We calculated band gap and effective electron mass for 7 crystals that contain oxygen with revPBE, using FLEUR, and put the results in the table below. All structures had already been relaxed with PBE before these calculations. Just to be clear, the mean atomic mass comes from the formula, not from the calculations.

<table>
<tr><th>crystal</th><th>structure</th><th>band gap (eV)</th><th>mean atomic mass (u)</th><th>electron mass (mₑ)</th></tr>
<tr><td>CaZnO2</td><td>P-6m2</td><td>0.8</td><td>34.4</td><td>0.2</td></tr>
<tr><td>ZrO2</td><td>fluorite</td><td>3.3</td><td>41.1</td><td>0.8</td></tr>
<tr><td>ZrO2</td><td>P4_2/nmc</td><td>4.0</td><td>41.1</td><td>0.8</td></tr>
<tr><td>ScInCu2O4</td><td>P-3m1</td><td>0.7</td><td>43.9</td><td>0.5</td></tr>
<tr><td>Zr3HfO8</td><td>P-4m2</td><td>4.2</td><td>48.3</td><td>0.9</td></tr>
<tr><td>AlBiO3</td><td>R3c</td><td>2.9</td><td>56.8</td><td>0.4</td></tr>
<tr><td>TaNbAg2O6</td><td>P4/m</td><td>1.4</td><td>58.6</td><td>0.4</td></tr>
</table>

In most cases, a crystal with a larger band gap also has a larger effective electron mass. One exception is AlBiO3 against ScInCu2O4: AlBiO3 has the larger band gap (2.9 eV versus 0.7 eV), but its effective electron mass is smaller, 0.4 mₑ versus 0.5 mₑ. Take the 3 crystals that contain zirconium: mean band gap 3.8 eV. The others: mean band gap 1.4 eV. The range of band gap runs from 0.7 eV for ScInCu2O4 up to 4.2 eV for Zr3HfO8.